Computed electron affinity and minimum direct gap across films that contain indium

Using Quantum ESPRESSO with PBE, we calculated the electron affinity and minimum direct gap of 11 films that contain indium. The results are tabulated here.

| crystal | crystal structure | film | electron affinity (eV) | minimum direct gap (eV) |
|---|---|---|---|---|
| YAl2InN4(11-20) | P3m1 | 5.1 Å | 3.38 | 0.80 |
| YScInN3(010) | Imm2 | 9.5 Å | 2.60 | 1.45 |
| In2PN(11-20) | P3m1 | 9.7 Å | 4.74 | 0.42 |
| Ga2InP3(110) | Cmc2_1 | 7.8 Å | 3.68 | 1.81 |
| Al2InN3(11-20) | P3m1 | 8.1 Å | 4.10 | 1.04 |
| ScZnInO4(11-20) | R3m | 6.9 Å | 3.69 | 1.79 |
| Ba4In2Te2S5(100) | P4/mbm | 4.2 Å | 2.92 | 1.71 |
| InCuSeS(010) | Cc | 8.1 Å | 4.41 | 0.63 |
| Al2GaIn2As5(11-20) | R3m | 8.4 Å | 3.93 | 1.17 |
| GaIn2N3(100) | I-4m2 | 6.9 Å | 4.73 | 0.63 |
| CuInS2(110) | I-42d | 5.9 Å | 4.31 | 0.90 |

Crystals with a larger electron affinity tend to have a smaller minimum direct gap. An exception is Ga2InP3(110), whose electron affinity of 3.68 eV exceeds that of YScInN3(010) (2.60 eV), yet whose minimum direct gap (1.81 eV) is larger than that of YScInN3(010) (1.45 eV).

Likewise, Al2GaIn2As5(11-20) shows a larger electron affinity than YAl2InN4(11-20) (3.93 eV versus 3.38 eV), while its minimum direct gap (1.17 eV) is larger than that of YAl2InN4(11-20) (0.80 eV). Among all entries, In2PN(11-20) has the largest electron affinity at 4.74 eV, while YScInN3(010) has the smallest at 2.60 eV.